### Shear modulus, bulk modulus and density of crystals of space group P3m1

For this exercise we computed the shear modulus, bulk modulus and density of 9 crystals of space group P3m1 with PBE+D3(BJ), using SIESTA, and collected the results in the following table.

```
crystal	shear modulus (GPa)	bulk modulus (GPa)	density (g/cm³)
MgSiN2	84	155	3.0
CdZnS2	23	69	4.5
ZnHgS2	18	64	6.0
Al2SbAs	33	62	4.0
ZnCdHgSe3	14	53	6.2
ZnHgTeSe	14	53	6.7
Mg2AsCl	19	51	2.9
ZnCdTe2	16	47	5.6
Cd2TeSe	10	47	5.7
```

If you plot the shear modulus against the density, most points follow a falling trend, so a higher density usually means a lower shear modulus. Contrary to this tendency, Al2SbAs has a higher density than Mg2AsCl (4.0 g/cm³ against 2.9 g/cm³), while its shear modulus is higher (33 GPa against 19 GPa).

If we split the table into the 3 crystals that contain mercury and the remaining ones, the mean density is 6.3 g/cm³ for the first group and 4.3 g/cm³ for the second. As for the density, the two ends of the range are marked by ZnHgTeSe with 6.7 g/cm³ and by Mg2AsCl with 2.9 g/cm³.